For 7 crystals of space group P31m, the table gives the minimum direct gaps as calculated with GLLB-SC in GPAW. The crystal structures were relaxed beforehand with PBEsol, a different method from the one used for these values. Mean atomic masses come straight from the formula, not from the calculations.

| crystal | minimum direct gap (eV) | mean atomic mass (u) |
|---|---|---|
| Al5GaP6 | 3.30 | 33 |
| AlGa3In2As6 | 0.48 | 76 |
| Al5GaN6 | 5.83 | 24 |
| Y2Ga3InN6 | 2.54 | 49 |
| SiGe5C6 | 1.21 | 39 |
| SiGe5Sn3C9 | 2.66 | 48 |
| Al3Tl3SbAs2P3 | 0.36 | 88 |

Of all the crystals listed, Al5GaN6 has the largest minimum direct gap (5.83 eV) and Al3Tl3SbAs2P3 the smallest (0.36 eV). On the whole, the minimum direct gap is smaller where the mean atomic mass is higher. Compare Y2Ga3InN6 with SiGe5C6. The mean atomic mass of Y2Ga3InN6 is higher (49 u against 39 u), while its minimum direct gap is larger (2.54 eV against 1.21 eV). Splitting the table, the 4 crystals that contain gallium give a mean minimum direct gap of 3.04 eV and the remaining ones 1.41 eV. Whether each of these crystals can be made is not shown by calculations of this kind, and a few of them exist only on paper.